### Band gap and maximum atomic spin moment of crystals that contain magnesium

The table below lists the band gap and maximum atomic spin moment of 6 crystals that contain magnesium, as calculated with LAK in VASP. The crystal structures had been relaxed beforehand with PBEsol. Unlike the other quantities, the mean atomic mass is not calculated but derived from the chemical formula.

| crystal | structure | mean atomic mass (u) | band gap (eV) | max. spin moment of an atom (μB) |
|---|---|---|---|---|
| MgMnF4 | Cmmm | 26 | 3.10 | 4.62 |
| MgCoF4 | Cmmm | 27 | 1.84 | 2.78 |
| Mg3FeSi2O8 | Pmc2_1 | 22 | 1.22 | 3.67 |
| MgFeO3 | R-3 | 26 | 0.00 | 1.79 |
| MgFeO2 | P4/mmm | 28 | 0.00 | 3.33 |
| KMg9Co2 | P6/mmm | 31 | 0.00 | 1.55 |

The band gap and the maximum atomic spin moment rise together in most cases, though not in every pair of crystals. MgCoF4 departs from this trend. Its band gap is larger than that of Mg3FeSi2O8 (1.84 eV against 1.22 eV), yet its maximum atomic spin moment is smaller (2.78 μB against 3.67 μB).